### Sheets that contain selenium: computed layer spacing, work function and net spin moment per atom

The table below gives the layer spacing, work function and net spin moment per atom of 6 sheets that contain selenium, all calculated with rVV10 in the unnamed code.

| crystal | form | layer spacing (Å) | work function (eV) | net moment per atom (μB) |
|---|---|---|---|---|
| CrSe2 | parallel, Se over Cr | 6.10 | 5.71 | 0.71 |
| ZrHfV2Se8 | 2 layers | 6.16 | 5.61 | 0.18 |
| VCr2Te4Se2 | 2 layers | 6.40 | 5.19 | 0.63 |
| VCrP2Se8 | 2 layers | 6.45 | 5.16 | 0.40 |
| Nb3ReSe8 | 2 layers | 6.48 | 5.46 | 0.09 |
| MnPSe3 | 2 layers | 6.76 | 5.03 | 0.98 |

There is a tendency for the layer spacing to be smaller in crystals whose work function is larger. Nb3ReSe8 and VCr2Te4Se2 go against this. The work function of Nb3ReSe8 is larger (5.46 eV against 5.19 eV), but its layer spacing is larger (6.48 Å against 6.40 Å). Of the crystals in the table, CrSe2 has the largest work function, 5.71 eV, and MnPSe3 the smallest work function, 5.03 eV.